# Table of volume per atom and lattice parameter c for crystals of the WC type

Below are calculated values of the volume per atom and lattice parameter c for 8 crystals of the WC type. The method is MS2, and the program is VASP. The mean atomic mass depends only on the formula, not on the calculations.

| crystal | volume per atom (Å³) | c (Å) | mean atomic mass (u) |
|---|---|---|---|
| CrN | 7.905 | 2.5813 | 33.00 |
| MoN | 10.057 | 2.8474 | 54.98 |
| TaN | 10.688 | 2.8809 | 97.48 |
| WN | 10.058 | 2.8942 | 98.92 |
| InP | 21.218 | 3.3906 | 72.90 |
| TaCo | 14.256 | 4.1879 | 119.94 |
| NbCo | 14.540 | 4.2533 | 75.92 |
| LuHf | 24.113 | 5.1448 | 176.73 |

Most crystals with a larger volume per atom also have a larger lattice parameter c. The rule is not strict. TaN and WN go against this tendency. The volume per atom of TaN is larger, 10.688 Å³ against 10.058 Å³. Yet its lattice parameter c is smaller, 2.8809 Å against 2.8942 Å.

The 4 crystals that contain nitrogen have a mean lattice parameter c of 2.8010 Å. For the others, the mean is 4.2442 Å. The lattice parameter c is largest for LuHf, with 5.1448 Å. It is smallest for CrN, with 2.5813 Å.